# Worked example: density, bulk modulus and lattice parameter c of crystals of space group P2/c that contain oxygen

Here 7 crystals of space group P2/c that contain oxygen are compared by their density, bulk modulus and lattice parameter c, each value calculated with SevenNet-0 as implemented in SevenNet 0.13.0.

```json
[
  {"crystal": "HfTiO", "density (g/cm³)": 9.883, "bulk modulus (GPa)": 230.52, "c (Å)": 5.306},
  {"crystal": "TaVBi2O8", "density (g/cm³)": 6.957, "bulk modulus (GPa)": 121.70, "c (Å)": 6.251},
  {"crystal": "YNbO4", "density (g/cm³)": 5.363, "bulk modulus (GPa)": 134.05, "c (Å)": 5.377},
  {"crystal": "TaAuO4", "density (g/cm³)": 8.952, "bulk modulus (GPa)": 52.52, "c (Å)": 5.118},
  {"crystal": "TaInO4", "density (g/cm³)": 7.946, "bulk modulus (GPa)": 163.42, "c (Å)": 5.224},
  {"crystal": "NbInO4", "density (g/cm³)": 5.951, "bulk modulus (GPa)": 153.05, "c (Å)": 5.221},
  {"crystal": "NbGaO4", "density (g/cm³)": 5.682, "bulk modulus (GPa)": 176.91, "c (Å)": 5.020}
]
```

Within this table, bulk modulus and lattice parameter c show no clear relation.